**Films that contain germanium: density of states near the Fermi level, surface energy, mean nearest-neighbour distance and work function**

The table holds calculated density of states near the Fermi level, surface energy, mean nearest-neighbour distance and work function for 15 films that contain germanium. All runs used r2SCAN in the unnamed code.

\begin{tabular}{lrrrrrr}
\hline
crystal & crystal structure & film & DOS within 0.2 eV of the Fermi level (states/eV per atom) & surface energy (J/m²) & mean nearest-neighbour distance (Å) & work function (eV) \\
\hline
BaAg2Ge2(100) & I4/mmm & 6.8 Å & 0.42 & 0.8 & 2.730 & 3.648 \\
SrAlGe(11-20) & P-6m2 & 10.7 Å & 0.40 & 0.9 & 2.776 & 3.721 \\
MoGeO2(11-20) & R-3m & 5.6 Å & 0.27 & 0.9 & 2.026 & 4.292 \\
Cu3Ge(10-10) & P6\_3/mmc & 13.6 Å & 0.33 & 1.1 & 2.534 & 4.685 \\
LaCuAuGe2(100) & I-4m2 & 6.4 Å & 0.52 & 1.3 & 2.648 & 3.935 \\
NiPdGe2(100) & Pmn2\_1 & 5.3 Å & 0.40 & 1.3 & 2.356 & 4.450 \\
LaNi2Ge2(100) & I4/mmm & 4.2 Å & 0.81 & 1.3 & 2.408 & 3.896 \\
NiPtGe2(010) & Pmn2\_1 & 5.6 Å & 0.55 & 1.4 & 2.353 & 4.653 \\
ZrTiSi3Ge(100) & C2 & 8.7 Å & 0.42 & 1.5 & 2.518 & 4.061 \\
Th2SiGe(010) & Pmc2\_1 & 11.7 Å & 0.84 & 1.5 & 2.870 & 3.314 \\
YRh2Ge2(100) & I4/mmm & 8.2 Å & 0.54 & 1.7 & 2.532 & 4.218 \\
CoGe(100) & C2/m & 11.4 Å & 0.62 & 1.8 & 2.344 & 4.504 \\
V2CoRuGe2(100) & Pmn2\_1 & 7.6 Å & 0.85 & 1.9 & 2.313 & 4.674 \\
Hf3CoPd2Ge3(010) & Amm2 & 17.7 Å & 0.48 & 2.1 & 2.565 & 3.661 \\
V2Ru3Ge2(11-20) & R3m & 6.2 Å & 0.69 & 2.3 & 2.465 & 4.561 \\
\hline
\end{tabular}

V2CoRuGe2(100) has the highest density of states near the Fermi level here (0.85 states/eV per atom), while MoGeO2(11-20) has the lowest (0.27 states/eV per atom). On the whole, the density of states near the Fermi level follows the surface energy: a higher surface energy mostly comes with a higher density of states near the Fermi level. Compare Hf3CoPd2Ge3(010) with LaNi2Ge2(100): Hf3CoPd2Ge3(010) has the higher surface energy (2.1 J/m² versus 1.3 J/m²), but a density of states near the Fermi level (0.48 states/eV per atom) that is lower than that of LaNi2Ge2(100) (0.81 states/eV per atom).